# Computed Debye temperature and minimum optical phonon frequency of crystals of space group P3m1

For 9 crystals of space group P3m1, the Debye temperature and minimum optical phonon frequency were calculated with MACE-MPA-0 in MACE 0.3.16. The results are given below.

| crystal | elastic Debye temperature (K) | min. optical phonon at Γ (cm⁻¹) |
|---|---|---|
| ZrWN | 271 | 83.6 |
| In6SbAs5 | 201 | 23.6 |
| ZnHgS2 | 220 | 46.2 |
| Al2Ga4As5N | 292 | 35.3 |
| AlGaInAs3 | 267 | 44.8 |
| TiTaMoC3 | 679 | 71.2 |
| Ta2NbVC2 | 445 | 69.4 |
| CrMoCN | 687 | 148.1 |
| MnCoPd | 329 | 48.6 |

The minimum optical phonon frequency mostly increases along with the Debye temperature, with some exceptions. Compare Al2Ga4As5N and ZnHgS2: the Debye temperature is 292 K for Al2Ga4As5N and 220 K for ZnHgS2, so Al2Ga4As5N has the higher Debye temperature. Its minimum optical phonon frequency is nevertheless lower, at 35.3 cm⁻¹ against 46.2 cm⁻¹. Across the table, CrMoCN is at the top end of the minimum optical phonon frequency range with 148.1 cm⁻¹, and In6SbAs5 is at the bottom end with 23.6 cm⁻¹.